## Crystals of the Cu3Au type that contain indium: calculated density, elastic constant C11 and lattice parameter a

The following table summarizes calculated density, elastic constant C11 and lattice parameter a for 10 crystals of the Cu3Au type that contain indium. The calculations employed MACE-MPA-0 as implemented in MACE.

| crystal | density (g/cm³) | C11 (GPa) | a (Å) |
|---|---|---|---|
| InIr3 | 18.2 | 334.3 | 3.98 |
| InPt3 | 17.4 | 243.3 | 4.06 |
| YIn3 | 7.2 | 88.9 | 4.65 |
| LuIn3 | 8.9 | 84.1 | 4.60 |
| ScIn3 | 6.9 | 83.9 | 4.54 |
| LaIn3 | 7.3 | 80.0 | 4.79 |
| Al3In | 4.3 | 74.5 | 4.22 |
| La3In | 6.7 | 59.9 | 5.08 |
| CaIn3 | 6.0 | 50.3 | 4.73 |
| MgIn3 | 6.1 | 47.7 | 4.65 |

The density ranges from 4.3 g/cm³ for Al3In to 18.2 g/cm³ for InIr3. With some exceptions, the crystals with a higher density also show a higher elastic constant C11. This tendency is not without exceptions. Although MgIn3 has the higher density (6.1 g/cm³ against 4.3 g/cm³ for Al3In), its elastic constant C11 of 47.7 GPa is lower than that of Al3In, 74.5 GPa.